Data on crystals of space group Cm: density, mean nearest-neighbour distance and formation energy

Calculations with LDA in VASP provided the density, mean nearest-neighbour distance and formation energy for the 18 crystals of space group Cm in the following table. Unlike the other columns, the mean atomic mass follows from the formula alone and was not calculated.

```
crystal       density (g/cm³)  mean atomic mass (u)  mean nearest-neighbour distance (Å)  formation energy (eV/atom)
TiZnWO6                 6.404                 43.68                                 1.82                      -2.579
HfTi2WO8                6.527                 48.84                                 1.89                      -3.211
PbGeO3                  7.613                 65.57                                 1.91                      -1.568
Sc2Cd3SiO8              5.644                 41.66                                 1.97                      -2.404
ScAlN2                  3.698                 24.99                                 1.98                      -1.827
VWN                    12.470                 82.93                                 1.99                      -0.842
In2Cd3SiO8              6.769                 51.64                                 2.00                      -1.684
ZnCd3O4                 6.667                 58.33                                 2.05                      -1.308
Zn4TeSe3                5.646                 78.25                                 2.44                      -0.569
Pt2TeSeS2               9.521                110.14                                 2.45                      -0.454
SiGeSn                  4.841                 73.14                                 2.46                       0.084
Ta2W2Mo2As5P           11.614                110.59                                 2.51                      -0.358
TiW3Si5                 9.833                 82.20                                 2.53                      -0.360
Pd8Ge4SnPb3            11.097                117.64                                 2.56                      -0.424
W3Si5Ge                10.455                 84.95                                 2.59                      -0.351
WSiGe                  11.283                 94.85                                 2.60                      -0.217
Mg7Te5SeS               3.683                 65.65                                 2.62                      -0.973
Ca2Sn2Te3Se3            5.431                 93.73                                 2.80                      -0.765
```

For mean nearest-neighbour distance, the extremes are Ca2Sn2Te3Se3 with 2.80 Å and TiZnWO6 with 1.82 Å. On the whole, the formation energy follows the mean nearest-neighbour distance, with a larger mean nearest-neighbour distance usually accompanied by a higher formation energy. This does not hold for Ca2Sn2Te3Se3 and SiGeSn. The mean nearest-neighbour distance of Ca2Sn2Te3Se3 is larger (2.80 Å against 2.46 Å), while its formation energy is lower (-0.765 eV/atom against 0.084 eV/atom). For HfTi2WO8 and PbGeO3, the mean nearest-neighbour distance is nearly identical (1.89 Å, 1.91 Å), while the formation energy is -3.211 eV/atom and -1.568 eV/atom respectively.

Calculations of this kind do not show whether all of these crystals can be made. Some of them exist only on paper.